# Table of substitution energy, density of states near the Fermi level and change in volume per atom: point defects in crystals that contain gallium

We calculated the substitution energy, density of states near the Fermi level and change in volume per atom of 6 point defects in crystals that contain gallium with PBE in VASP and give the results in the table.

\begin{tabular}{lrrrrr}
\hline
crystal & crystal structure & defect & substitution energy (eV) & DOS within 0.4 eV of the Fermi level (states/eV per atom) & change in volume (\%) \\
\hline
GaInPt & half-Heusler & Pb-doped, cell of 24 atoms & 0.7 & 0.44 & 3.0 \\
GaRu3 & P6\_3/mmc & Sn-doped, cell of 24 atoms & 0.8 & 1.34 & 1.8 \\
Ga3AsPN & P3m1 & S-doped, cell of 24 atoms & -0.3 & 0.09 & 1.4 \\
AlGa & Aem2 & Pb-doped, cell of 32 atoms & 0.6 & 0.28 & 0.6 \\
GaAl3As4 & P2/m & Si-doped, cell of 32 atoms & 0.8 & 0.32 & -0.1 \\
GaInAsN & P3m1 & Si-doped, cell of 36 atoms & -1.2 & 0.26 & -0.8 \\
\hline
\end{tabular}

The 3 crystals that contain arsenic have a mean substitution energy of -0.2 eV, the others one of 0.7 eV. As a tendency, the crystals with the higher substitution energies are also those with the higher densities of states near the Fermi level, with some exceptions. Compare S-doped Ga3AsPN and Si-doped GaInAsN: the substitution energy is -0.3 eV for S-doped Ga3AsPN and -1.2 eV for Si-doped GaInAsN, while the density of states near the Fermi level is 0.09 states/eV per atom and 0.26 states/eV per atom. So here the higher substitution energy goes with the lower density of states near the Fermi level.